Here are calculated values for 16 point defects in crystals that contain sulfur, covering maximum shift of a host atom and outward shift of the neighbours, obtained with PBE using GPAW 26.7.0.

```
crystal,crystal structure,defect,max. shift of a host atom (Å),mean outward shift of neighbours (Å)
GaS,–,"Ga-on-S antisite, sheet, cell of 36 atoms",0.24,0.21
Sn2Pb3SeS4,Cm,"Pb vacancy (site 3 of 3), cell of 29 atoms",0.26,0.17
Cd2HgSeS2,P3m1,"Hg-on-Se antisite, +1.6% biaxial strain in the (0001) plane, cell of 24 atoms",0.42,0.15
Lu2CdS4,spinel,"Lu vacancy, cell of 27 atoms",0.22,0.12
MoS2,–,"Mo-on-S antisite, sheet, cell of 36 atoms",0.12,0.04
OsS2,Pa-3,"Os-on-S antisite, cell of 24 atoms",0.12,0.03
LiNbS2,P6_3/mmc,"Nb vacancy, cell of 31 atoms",0.11,0.02
BiSbS3,–,"Sb vacancy, sheet, cell of 19 atoms",0.44,0.00
KInS2,R-3m,"In-on-K antisite, cell of 28 atoms",0.03,-0.01
CdS,wurtzite,"Cd vacancy, cell of 35 atoms",0.07,-0.03
HfTiSn2S8,C2/m,"Hf-on-Sn antisite, cell of 24 atoms",0.13,-0.03
WSeS,–,"Se vacancy (site 3 of 3), sheet, cell of 26 atoms",0.11,-0.04
ReTeS,F-43m,"Re-on-S antisite, cell of 24 atoms",0.13,-0.07
MnPS3,–,"P-on-Mn antisite, sheet, cell of 30 atoms",0.08,-0.08
Ga2NiS4,–,"S vacancy (4-fold site), sheet, cell of 27 atoms",1.19,-0.27
B2TeS2,–,"B-on-Te antisite, sheet, cell of 35 atoms",1.15,-0.87
```

The Ga-on-S antisite in GaS has the largest outward shift of the neighbours in the table at 0.21 Å, while the B-on-Te antisite in B2TeS2 has the smallest at -0.87 Å. There is no obvious connection between the outward shift of the neighbours and the maximum shift of a host atom across these crystals.